### Table of lattice parameter a, band gap and density for crystals of space group R32 that contain oxygen

Listed below are 6 crystals of space group R32 that contain oxygen with their lattice parameter a, band gap and density. These are calculated values, obtained with AM05 in Quantum ESPRESSO.

<table>
<tr><th>crystal</th><th>a (Å)</th><th>band gap (eV)</th><th>density (g/cm³)</th></tr>
<tr><td>YScO3</td><td>5.5571</td><td>4.4</td><td>4.7</td></tr>
<tr><td>YAlO3</td><td>5.3430</td><td>4.2</td><td>4.8</td></tr>
<tr><td>YInO3</td><td>5.6118</td><td>2.7</td><td>6.1</td></tr>
<tr><td>YTlO3</td><td>5.7312</td><td>1.1</td><td>7.8</td></tr>
<tr><td>KLiBi2O6</td><td>5.7625</td><td>0.2</td><td>6.8</td></tr>
<tr><td>LiMgOs2O6</td><td>5.2108</td><td>0.0</td><td>8.4</td></tr>
</table>

In this table, the lattice parameter a and the band gap do not appear to be related in any clear way. The lattice parameter a is largest for KLiBi2O6 and smallest for LiMgOs2O6, at 5.7625 Å and 5.2108 Å. I would add that AM05 tends to give band gaps smaller than those measured.